Calculated density of states near the Fermi level and work function of films with (100) faces that contain nickel

The table below lists the density of states near the Fermi level and work function of 7 films with (100) faces that contain nickel, all calculated with r2SCAN in VASP. We take the structures as relaxed with PBE, a separate method from the one behind the tabulated values.

\begin{tabular}{lrrrr}
\hline
crystal & crystal structure & film & DOS within 0.2 eV of the Fermi level (states/eV per atom) & work function (eV) \\
\hline
FeNi2(100) & I4/mmm & 5.0 Å & 1.1 & 4.4 \\
Ni3Mo(100) & Pmmn & 8.5 Å & 0.9 & 5.0 \\
LuNi2B2C(100) & I4/mmm & 6.9 Å & 0.5 & 4.3 \\
CoNiRuSi6(100) & Imm2 & 5.7 Å & 0.4 & 4.9 \\
Co2NiIr(100) & – & 10 Å, Co at the surface & 1.0 & 4.7 \\
NbNi3(100) & I4/mmm & 7.3 Å & 1.0 & 4.5 \\
NiRuGe2(100) & P2\_1 & 14.3 Å & 0.4 & 4.5 \\
\hline
\end{tabular}

In this table there is no clear relation between the work function and the density of states near the Fermi level.